# Table of volume per atom and density of states near the Fermi level for crystals that contain zirconium

I ran vdW-DF3-opt1 calculations in Quantum ESPRESSO for 8 crystals that contain zirconium, and the table gives their volume per atom and density of states near the Fermi level. Unlike the other columns, the mean atomic mass follows from the formula alone and needs no calculation.

| crystal | volume per atom (Å³) | DOS within 0.2 eV of the Fermi level (states/eV per atom) | mean atomic mass (u) |
|---|---|---|---|
| ZrCuN2 (P3m1) | 11.8 | 0.938 | 45.70 |
| Zr2Nb4C3 (P-3m1) | 14.7 | 0.819 | 65.57 |
| ZrAlNi2 (P6_3/mmc) | 14.3 | 0.707 | 58.90 |
| ZrNi2Sn (P6_3/mmc) | 15.5 | 0.697 | 81.83 |
| ZrNiGe2 (P4/nmm) | 15.9 | 0.637 | 73.79 |
| ZrCoGe2 (P4/nmm) | 15.7 | 0.519 | 73.85 |
| ZrPtGe2 (P4/nmm) | 17.1 | 0.502 | 107.89 |
| Zr2TaGe6 (C222) | 17.1 | 0.312 | 88.80 |

Where the density of states near the Fermi level is higher, the volume per atom is mostly smaller. Zr2Nb4C3 does not follow this: its density of states near the Fermi level is higher than that of ZrAlNi2 (0.819 states/eV per atom against 0.707 states/eV per atom), yet its volume per atom is larger (14.7 Å³ against 14.3 Å³). Of the crystals in the table, ZrCuN2 has the highest density of states near the Fermi level, at 0.938 states/eV per atom, and Zr2TaGe6 has the lowest density of states near the Fermi level, at 0.312 states/eV per atom.